Crystals that contain gallium: calculated volume per atom, minimum direct gap and density

For 13 crystals that contain gallium, the volume per atom, minimum direct gap and density were determined by calculation. The method was PBE and the code was VASP. The mean atomic mass requires no calculation, as it is fixed by the chemical formula.

| crystal | structure | mean atomic mass (u) | volume per atom (Å³) | minimum direct gap (eV) | density (g/cm³) |
|---|---|---|---|---|---|
| GaCuC2O6 | R-3 | 25 | 9.91 | 0.664 | 4.244 |
| GaAsO4 | P3_121 | 35 | 14.67 | 3.124 | 3.936 |
| Sr3GaPO7 | P6_3mc | 40 | 16.63 | 3.029 | 3.958 |
| YGa3N4 | R-3m | 44 | 11.03 | 0.806 | 6.666 |
| Al2Ga2InP5 | Imm2 | 46 | 21.87 | 1.424 | 3.516 |
| Ga3InN4 | C2/m | 48 | 10.93 | 0.900 | 7.219 |
| Y2GaInN4 | P-42m | 52 | 16.04 | 0.447 | 5.413 |
| GaInN2 | C2/m | 53 | 11.79 | 0.209 | 7.484 |
| GaAlAs2 | C222 | 62 | 23.65 | 0.948 | 4.327 |
| ScGa2BAs4 | Pm | 62 | 22.30 | 0.311 | 4.606 |
| Ga2HgS4 | P-42m | 67 | 23.60 | 1.221 | 4.707 |
| GaInTeS | Pm | 86 | 31.11 | 1.107 | 4.592 |
| AlGaCu2Te4 | I-4 | 92 | 28.22 | 0.524 | 5.400 |

On the whole, the data show an inverse tendency, with a lower density mostly found alongside a larger minimum direct gap. Ga3InN4 and ScGa2BAs4 run counter to this tendency. The minimum direct gap of Ga3InN4 (0.900 eV) exceeds that of ScGa2BAs4 (0.311 eV), whereas the density of Ga3InN4 (7.219 g/cm³) is higher than that of ScGa2BAs4 (4.606 g/cm³). The tendency is broken too by Ga2HgS4 relative to GaCuC2O6: despite the larger minimum direct gap of Ga2HgS4 (1.221 eV, against 0.664 eV for GaCuC2O6), the density of Ga2HgS4 (4.707 g/cm³) is higher than that of GaCuC2O6 (4.244 g/cm³). Values of the minimum direct gap range from 0.209 eV for GaInN2 to 3.124 eV for GaAsO4.